The table below lists volumes per atom for 9 crystals of space group P4/mmm, calculated with PBE in GPAW 26.7.0. The column for mean atomic mass is obtained from the formula of each crystal and not from the calculations.

| crystal | mean atomic mass (u) | volume per atom (Å³) |
|---|---|---|
| RbZr2BiO6 | 57.29 | 14.424 |
| NaLiSc2Te4 | 78.78 | 26.469 |
| TaNb3Co12 | 72.93 | 12.014 |
| Zr2CuOs | 109.06 | 17.578 |
| YScN2 | 40.47 | 13.158 |
| HfTiCN | 63.09 | 11.227 |
| GaInBi2 | 150.63 | 28.020 |
| LaIn2Sn | 121.81 | 27.494 |
| Al2CoAg | 55.19 | 14.200 |

As a tendency, the crystals whose volume per atom is larger also show a higher mean atomic mass. An exception is found in RbZr2BiO6 and TaNb3Co12: the volume per atom of RbZr2BiO6 is larger (14.424 Å³ against 12.014 Å³), but its mean atomic mass of 57.29 u is lower than the 72.93 u of TaNb3Co12. A further exception concerns YScN2 and HfTiCN. YScN2 has the larger volume per atom of the two (13.158 Å³ against 11.227 Å³), yet its mean atomic mass is lower than that of HfTiCN (40.47 u against 63.09 u). Of all entries, GaInBi2 has the largest volume per atom (28.020 Å³) and HfTiCN the smallest (11.227 Å³).